For 18 crystals of three elements, we compute the minimum direct gap and effective hole mass with LDA, using GPAW, and collect the results in the table below. We first relax all structures with r2SCAN and then carry out the calculations on them. We obtain the mean atomic mass from the formula, not from the calculations.

| crystal | structure | minimum direct gap (eV) | mean atomic mass (u) | hole mass (mₑ) |
|---|---|---|---|---|
| ZnSn2O3 | C2/m | 1.7 | 58.47 | 0.83 |
| InAlN2 | Pca2_1 | 1.6 | 42.45 | 0.60 |
| BaCu2O2 | I4_1/amd | 1.3 | 59.28 | 0.93 |
| YGaO3 | P6_3/mmc | 2.8 | 41.33 | 1.16 |
| ScAlN2 | Pca2_1 | 1.8 | 24.99 | 0.73 |
| Li3SbS3 | R-3 | 2.2 | 34.11 | 0.88 |
| BaLi2O2 | I4_1/amd | 2.7 | 36.64 | 1.09 |
| VCoSi | half-Heusler | 1.0 | 45.99 | 0.66 |
| InBO3 | R-3c | 3.2 | 34.73 | 1.52 |
| YGaO3 | Pnma | 3.9 | 41.33 | 1.11 |
| GeC3O8 | C2 | 4.3 | 19.72 | 2.01 |
| CaCO3 | R-3c | 5.1 | 20.02 | 2.49 |
| RbKTe3 | Cmc2_1 | 0.6 | 101.47 | 0.81 |
| BaGe2O5 | P-1 | 2.2 | 45.32 | 2.47 |
| Ca3SeS2 | P-6m2 | 2.5 | 43.89 | 0.69 |
| TlGeI3 | R3m | 1.0 | 131.54 | 0.25 |
| VAgO3 | R-3 | 1.4 | 41.36 | 1.87 |
| CdZnS2 | P-4m2 | 1.2 | 60.48 | 0.29 |

CaCO3 has the largest effective hole mass in the table (2.49 mₑ), and TlGeI3 has the smallest effective hole mass (0.25 mₑ). As a rule, the table shows a larger minimum direct gap for crystals whose effective hole mass is larger. The trend breaks for VAgO3 and Ca3SeS2. Although the effective hole mass of VAgO3 is larger (1.87 mₑ, compared with 0.69 mₑ for Ca3SeS2), the minimum direct gap of VAgO3 is smaller (1.4 eV, compared with 2.5 eV). The effective hole mass is almost the same for CaCO3 (2.49 mₑ) and BaGe2O5 (2.47 mₑ). Their minimum direct gaps, 5.1 eV and 2.2 eV, are clearly different. The 10 crystals that contain oxygen have a mean effective hole mass of 1.55 mₑ, while the others average 0.61 mₑ.